**Calculated mean nearest-neighbour distance and basal-plane phonon-limited resistivity at 300 K of crystals of space group P4/nmm**

All entries in the table below, the mean nearest-neighbour distance and basal-plane phonon-limited resistivity at 300 K of 12 crystals of space group P4/nmm, are results of calculations with r2SCAN performed in the unnamed plane-wave code.

```
crystal  mean nearest-neighbour distance (Å)  basal-plane phonon-limited resistivity at 300 K (μΩ cm)
NiPdGe                                  2.39                                                     11.5
TaSiP                                   2.55                                                     39.1
V2Pd                                    2.57                                                     19.4
Cu2Sn                                   2.57                                                      6.0
ZrCuGe2                                 2.60                                                     19.8
PtRu                                    2.65                                                      7.8
TiNbCu                                  2.68                                                     21.9
PtRh                                    2.68                                                      7.7
ZrTiSi                                  2.71                                                     30.8
TiAu                                    2.72                                                     12.9
ScTiSi                                  2.73                                                     35.1
TaMo                                    2.76                                                      5.8
```

Knowing the basal-plane phonon-limited resistivity at 300 K of a crystal here tells us little about its mean nearest-neighbour distance, since the two do not appear to be related in any clear way. In this set, no crystal exceeds TaMo in mean nearest-neighbour distance (2.76 Å), and none falls below NiPdGe (2.39 Å).